How films with (111) faces compare in work function, surface energy, density of states near the Fermi level and mean nearest-neighbour distance

For 7 films with (111) faces, we calculated the work function, surface energy, density of states near the Fermi level and mean nearest-neighbour distance with PBE, using Quantum ESPRESSO, and gathered the results in the table.

```
crystal     crystal structure    film  work function (eV)  surface energy (J/m²)  DOS within 0.2 eV of the Fermi level (states/eV per atom)  mean nearest-neighbour distance (Å)
Mg2Pb(111)       antifluorite  12.0 Å                 3.4                    0.4                                                      0.084                                2.935
LiCd(111)               Fd-3m  15.5 Å                 3.1                    0.6                                                      0.364                                2.849
NbIr3(111)         Cu3Au type   9.1 Å                 5.2                    2.6                                                      0.821                                2.665
FeNi3(111)         Cu3Au type  10.2 Å                 5.0                    2.0                                                      0.827                                2.469
Ta(111)                   bcc   3.8 Å                 4.1                    2.6                                                      1.061                                2.566
La3Ga(111)         Cu3Au type   8.6 Å                 3.0                    0.7                                                      1.286                                3.306
Ti(111)                   fcc   4.7 Å                 4.3                    1.8                                                      2.107                                2.662
```

No crystal in the table exceeds the work function of NbIr3(111), at 5.2 eV, and none falls below that of La3Ga(111), at 3.0 eV. The work function generally moves against the mean nearest-neighbour distance. Crystals with a larger mean nearest-neighbour distance mostly show a smaller work function, even if not all of them do. The trend does not hold for NbIr3(111) and Ta(111). With 2.665 Å against 2.566 Å, NbIr3(111) is the one whose mean nearest-neighbour distance is larger, but its work function is larger (5.2 eV against 4.1 eV).